Table of films that contain titanium with their computed ionisation energy and band gap

Each row is one of 10 films that contain titanium, and the columns give the ionisation energy and band gap. The numbers are calculated, using HSE06 as implemented in VASP. These calculations use structures that were relaxed with a different method, r2SCAN.

```json
[
  {"crystal": "HfTiO4(010)", "crystal structure": "P2_12_12", "film": "5.1 Å", "ionisation energy (eV)": 7.750, "band gap (eV)": 4.5},
  {"crystal": "Sr2ZrTiO6(100)", "crystal structure": "I4/m", "film": "11.2 Å", "ionisation energy (eV)": 7.100, "band gap (eV)": 4.5},
  {"crystal": "ZrTiO4(001)", "crystal structure": "C2/m", "film": "7.2 Å", "ionisation energy (eV)": 7.203, "band gap (eV)": 4.5},
  {"crystal": "TiO2(010)", "crystal structure": "Pbcn", "film": "11.2 Å", "ionisation energy (eV)": 8.098, "band gap (eV)": 4.1},
  {"crystal": "TiGeO4(010)", "crystal structure": "Cmmm", "film": "12.9 Å", "ionisation energy (eV)": 8.867, "band gap (eV)": 2.9},
  {"crystal": "TiSnS4(110)", "crystal structure": "Imma", "film": "7.5 Å", "ionisation energy (eV)": 6.686, "band gap (eV)": 1.4},
  {"crystal": "HfTiS4(010)", "crystal structure": "Cmmm", "film": "8.4 Å", "ionisation energy (eV)": 6.811, "band gap (eV)": 1.3},
  {"crystal": "TiSiC2(11-20)", "crystal structure": "P3m1", "film": "4.9 Å", "ionisation energy (eV)": 4.559, "band gap (eV)": 1.2},
  {"crystal": "TiRuTe(110)", "crystal structure": "half-Heusler", "film": "10.7 Å", "ionisation energy (eV)": 4.384, "band gap (eV)": 0.9},
  {"crystal": "TiRhAs(110)", "crystal structure": "half-Heusler", "film": "8.2 Å", "ionisation energy (eV)": 4.381, "band gap (eV)": 0.6}
]
```

- The ionisation energy spans from 4.381 eV for TiRhAs(110) up to 8.867 eV for TiGeO4(010).
- In general, a larger band gap comes with a higher ionisation energy in this table, with some exceptions.
- One pair that breaks the pattern is Sr2ZrTiO6(100) and TiGeO4(010). The band gap of Sr2ZrTiO6(100) is 4.5 eV and that of TiGeO4(010) is 2.9 eV, yet the ionisation energy of Sr2ZrTiO6(100), 7.100 eV, is lower than the 8.867 eV of TiGeO4(010).
- The 5 crystals that contain oxygen have a mean ionisation energy of 7.804 eV. For the rest, the mean is 5.364 eV.